Calculated ionisation energy, electron affinity and band gap of films with (110) faces

The following table holds the ionisation energy, electron affinity and band gap of 8 films with (110) faces. The values come from calculations in CP2K 2026.2 with PBE+D4. The structures used here come from a prior relaxation with PBEsol.

```
crystal,crystal structure,film,ionisation energy (eV),electron affinity (eV),band gap (eV)
InP(110),zinc blende,10.4 Å,5.3,4.2,1.097
GaP(110),zinc blende,7.7 Å,5.4,4.2,1.201
GaB2As3(110),Cmc2_1,5.4 Å,5.1,4.3,0.734
ZnCdTe2(110),I-42d,8.9 Å,4.9,3.2,1.716
NaCl(110),rock salt,4.0 Å,6.6,2.1,4.489
AlSb(110),zinc blende,4.4 Å,5.3,3.8,1.430
InAs(110),zinc blende,4.3 Å,5.1,3.6,1.548
AlCuTe2(110),I-42d,8.5 Å,5.0,4.1,0.856
```

The band gap is largest for NaCl(110), at 4.489 eV, and smallest for GaB2As3(110), at 0.734 eV. Crystals with a larger electron affinity tend to have a smaller band gap. GaP(110) and AlCuTe2(110) depart from this tendency. The electron affinity of GaP(110) is larger (4.2 eV against 4.1 eV), but its band gap is larger (1.201 eV against 0.856 eV).